Calculated ionisation energy, electron affinity and band gap for films with (110) faces

Calculations with LDA in CP2K gave the ionisation energy, electron affinity and band gap listed here. The table holds 6 films with (110) faces.

\begin{tabular}{lrrrrr}
\hline
crystal & crystal structure & film & ionisation energy (eV) & electron affinity (eV) & band gap (eV) \\
\hline
TiO2(110) & rutile & 6.5 Å & 7.83 & 5.510 & 2.318 \\
AlN(110) & zinc blende & 4.7 Å & 5.34 & 3.611 & 1.727 \\
SiC(110) & zinc blende & 9.2 Å, H-capped & 5.09 & 3.059 & 2.030 \\
Sn(110) & diamond & 4.7 Å, H-capped & 4.96 & 3.433 & 1.529 \\
Si(110) & diamond & 17.4 Å, H-capped & 4.59 & 3.810 & 0.778 \\
SiGe(110) & zinc blende & 9.8 Å, H-capped & 4.31 & 3.261 & 1.046 \\
\hline
\end{tabular}

The band gap ranges from 0.778 eV for Si(110) to 2.318 eV for TiO2(110). Sort the crystals by band gap. The ionisation energy then mostly rises along the list. So a larger band gap tends to go with a higher ionisation energy. The tendency does not hold for SiC(110) and AlN(110). The band gap is 2.030 eV for SiC(110) and 1.727 eV for AlN(110). The ionisation energy is 5.09 eV for SiC(110) and 5.34 eV for AlN(110), so lower for SiC(110).